### Table of net spin moment per atom, density of states near the Fermi level and work function for films that contain manganese

The table lists net spin moment per atom, density of states near the Fermi level and work function for 8 films that contain manganese, all calculated at the PBE level with CP2K. All calculations start from structures relaxed with PBEsol.

```
crystal	crystal structure	film	net moment per atom (μB)	DOS within 0.2 eV of the Fermi level (states/eV per atom)	work function (eV)
BaNbMnAs2(100)	I-4m2	4.0 Å	0.39	0.477	4.011
MnSe(10-10)	NiAs type	9.8 Å	2.07	0.573	4.779
MnSn2(101)	I4/mcm	8.2 Å	0.83	0.641	4.330
BaMn2P2(101)	I4/mmm	7.2 Å	0.88	0.754	3.945
LaMnAs(100)	P4/nmm	8.0 Å	0.59	0.852	2.641
CaMnSi(100)	P4/nmm	3.9 Å	1.08	0.865	2.700
Mn2Sb(100)	P4/nmm	3.9 Å	2.36	0.897	3.943
MnRh(110)	CsCl type	12.7 Å	2.09	0.910	4.280
```

Between BaNbMnAs2(100) (0.39 μB) and Mn2Sb(100) (2.36 μB) lies the whole spread of net spin moment per atom in this table. Broadly, where the net spin moment per atom is larger, the density of states near the Fermi level is higher too. MnSe(10-10) and LaMnAs(100) go against this: MnSe(10-10) has the larger net spin moment per atom (2.07 μB against 0.59 μB), yet its density of states near the Fermi level is lower, 0.573 states/eV per atom against 0.852 states/eV per atom. With net spin moments per atom of 2.07 μB and 2.09 μB, MnSe(10-10) and MnRh(110) are close, but their densities of states near the Fermi level of 0.573 states/eV per atom and 0.910 states/eV per atom are not.